## Films with (110) faces that contain silicon: mean nearest-neighbour distance, minimum direct gap and surface energy

Below are the mean nearest-neighbour distance, minimum direct gap and surface energy of 10 films with (110) faces that contain silicon. All values come from PBEsol calculations run in GPAW.

```
crystal,crystal structure,film,mean nearest-neighbour distance (Å),minimum direct gap (eV),surface energy (J/m²)
Mg2Si(110),antifluorite,4.5 Å,2.6782,0.53,0.8
Si3GeC2(110),C222_1,9.1 Å,2.0065,0.69,1.4
ZnSiAs2(110),I-42d,7.9 Å,2.3561,0.84,0.8
SiTe2(110),I-42d,15.5 Å,2.4791,0.99,0.5
SiS2(110),I-42d,13.3 Å,2.1039,2.43,0.7
Lu2Si2O7(110),C2/m,5.3 Å,1.7340,3.56,1.2
Y2Si2O7(110),C2/m,5.4 Å,1.7404,3.77,1.1
HfSiO4(110),I4_1/amd,4.7 Å,1.7364,3.98,1.4
Sc2Si2O7(110),C2/m,15.2 Å,1.7179,4.19,1.0
SiO2(110),C222_1,4.3 Å,1.6406,5.56,0.5
```

Among these crystals, Mg2Si(110) has the largest mean nearest-neighbour distance (2.6782 Å) and SiO2(110) the smallest (1.6406 Å). In general, the mean nearest-neighbour distance is smaller where the minimum direct gap is larger, with some exceptions. The trend does not hold for SiTe2(110) and Si3GeC2(110). Although SiTe2(110) has the larger minimum direct gap (0.99 eV against 0.69 eV), its mean nearest-neighbour distance is larger: 2.4791 Å against 2.0065 Å.